Calculated quantities: surface energy and maximum atomic spin moment. Set: 8 films with (110) faces. Method: PBEsol. Program: Quantum ESPRESSO.

```
crystal	crystal structure	film	surface energy (J/m²)	max. spin moment of an atom (μB)
Cs2NiO2(110)	I4/mmm	12.3 Å	0.15	1.192
ZrCrN2(110)	P4/mmm	6.6 Å	1.34	2.523
TiCo2Sn(110)	Heusler	4.2 Å	1.73	0.003
CoCu3(110)	P4/mmm	7.0 Å	2.04	1.847
MnNi(110)	CsCl type	6.1 Å	2.07	3.523
Mn2CoNi(110)	P4/mmm	4.0 Å	2.43	3.187
Fe2CoNi(110)	Pmmm	8.1 Å	2.50	2.747
Fe5Co2(110)	C2/m	3.8 Å	2.86	2.749
```

In general, where the maximum atomic spin moment is larger, the surface energy is higher too. The tendency does not hold for MnNi(110) compared with Fe2CoNi(110). Although the maximum atomic spin moment of MnNi(110) is larger (3.523 μB against 2.747 μB), its surface energy, 2.07 J/m², is lower than the 2.50 J/m² of Fe2CoNi(110). The highest surface energy in the table belongs to Fe5Co2(110) (2.86 J/m²), the lowest to Cs2NiO2(110) (0.15 J/m²). Of the crystals in the table, 5 contain cobalt. Their mean surface energy is 2.31 J/m², compared with 1.19 J/m² for the others.